# Calculated outward shift of the neighbours and defect formation energy for point defects in crystals that contain titanium

This table holds outward shift of the neighbours and defect formation energy for 9 point defects in crystals that contain titanium. The values come from PET-MAD-S 1.6 calculations in UPET.

| crystal | crystal structure | defect | mean outward shift of neighbours (Å) | defect formation energy (eV) |
|---|---|---|---|---|
| TiTaSi2 | P-6m2 | Ti vacancy, cell of 35 atoms | -0.1 | 2.81 |
| Ti3W3Sb2 | R32 | Sb vacancy, cell of 31 atoms | -0.1 | 4.05 |
| HfTi | Cm | Ti vacancy (site 1 of 3), cell of 35 atoms | 0.0 | 1.90 |
| Ti2Al9W | P4/mmm | W-on-Al antisite (site 3 of 4), cell of 24 atoms | 0.0 | 0.38 |
| Ti4TaNbRu6 | I4mm | Ta-on-Ti antisite (site 3 of 4), cell of 24 atoms | 0.0 | 1.00 |
| Zr2HfTiN4 | Pmm2 | Zr-on-Ti antisite, cell of 32 atoms | 0.0 | -0.41 |
| HfTiS4 | Pc | Hf-on-Ti antisite, cell of 24 atoms | 0.1 | -1.08 |
| Hf2Ti3C2N3 | R3m | Ti vacancy (site 3 of 3), cell of 39 atoms | 0.1 | 6.48 |
| ZrTiN2 | P4/mmm | Ti vacancy, cell of 31 atoms | 0.1 | 2.38 |

Across these entries, outward shift of the neighbours and defect formation energy vary without a clear connection. The Ti vacancy in Hf2Ti3C2N3 has the highest defect formation energy in the table (6.48 eV), and the Hf-on-Ti antisite in HfTiS4 has the lowest (-1.08 eV).